### Young's modulus, density and bulk modulus of crystals that contain gallium

Young's modulus, density and bulk modulus were calculated for 11 crystals that contain gallium with PBEsol in VASP and are collected below.

```
crystal	Young's modulus (GPa)	density (g/cm³)	bulk modulus (GPa)
Ga3BN4 (P-43m)	343.9	5.870	224
YSc2GaN4 (Pmmm)	290.8	5.450	198
Lu2GaInO6 (P-6m2)	181.8	8.300	174
TiGaAu (half-Heusler)	133.5	9.601	133
GaIn2Cu3O6 (P-3m1)	110.2	6.349	141
AlGa2Sb3 (Imm2)	76.6	5.106	53
GaAlSb2 (Pmc2_1)	74.7	4.879	53
GaInSbAs (P3m1)	70.4	5.571	53
Al3Ga (Cmmm)	58.3	3.818	75
MgGa2Se4 (I-42m)	47.8	4.607	39
Ga2Sb2As3P (Pm)	46.9	5.176	35
```

In most rows a higher Young's modulus goes with a higher density. Ga3BN4 and TiGaAu go against the trend. Young's modulus: 343.9 GPa and 133.5 GPa. Density: 5.870 g/cm³ and 9.601 g/cm³, so the density of Ga3BN4 is lower. TiGaAu has the highest density in the table, 9.601 g/cm³. Al3Ga has the lowest, 3.818 g/cm³.